The table below lists the mean nearest-neighbour distance and surface energy of 16 films that contain titanium, calculated with PET-OMat-S in UPET.

| crystal | crystal structure | film | mean nearest-neighbour distance (Å) | surface energy (J/m²) |
|---|---|---|---|---|
| TiTa2C3(10-10) | P-3m1 | 8.1 Å | 2.071 | 3.44 |
| Ti2CN(10-10) | R-3m | 5.2 Å | 1.958 | 3.32 |
| Ti4CN3(010) | C2/m | 6.0 Å | 2.001 | 2.83 |
| TiMo2(001) | Fmmm | 6.6 Å | 2.676 | 2.76 |
| Ti2N(001) | rutile | 4.5 Å | 1.960 | 2.57 |
| TiTaSi2(010) | Pmc2_1 | 5.0 Å | 2.484 | 2.42 |
| TiTaAl2C4(010) | C2/m | 6.2 Å | 2.069 | 2.39 |
| Ti4CrFe2Ni(11-20) | R3m | 8.5 Å | 2.461 | 2.11 |
| TiAlNiRu(110) | P4mm | 6.4 Å | 2.512 | 1.92 |
| TiNbAl4(010) | Amm2 | 3.9 Å | 2.646 | 1.83 |
| TiIrSi2(001) | P2_1/m | 18.1 Å | 2.432 | 1.83 |
| TiTaAl4(010) | Amm2 | 9.7 Å | 2.754 | 1.75 |
| TiCo(110) | CsCl type | 8.4 Å | 2.475 | 1.70 |
| TiAl(11-20) | WC type | 10.1 Å | 2.746 | 1.48 |
| TiN(001) | rock salt | 4.2 Å | 2.067 | 1.21 |
| Ti3O5(001) | Cmcm | 9.9 Å | 1.902 | 0.96 |

- The surface energy ranges from 0.96 J/m² for Ti3O5(001) to 3.44 J/m² for TiTa2C3(10-10).
- The mean nearest-neighbour distance and the surface energy appear to be unrelated in this table.
- The mean nearest-neighbour distance of TiTa2C3(10-10) (2.071 Å) is close to that of TiN(001) (2.067 Å), whereas the surface energy is clearly different, 3.44 J/m² against 1.21 J/m².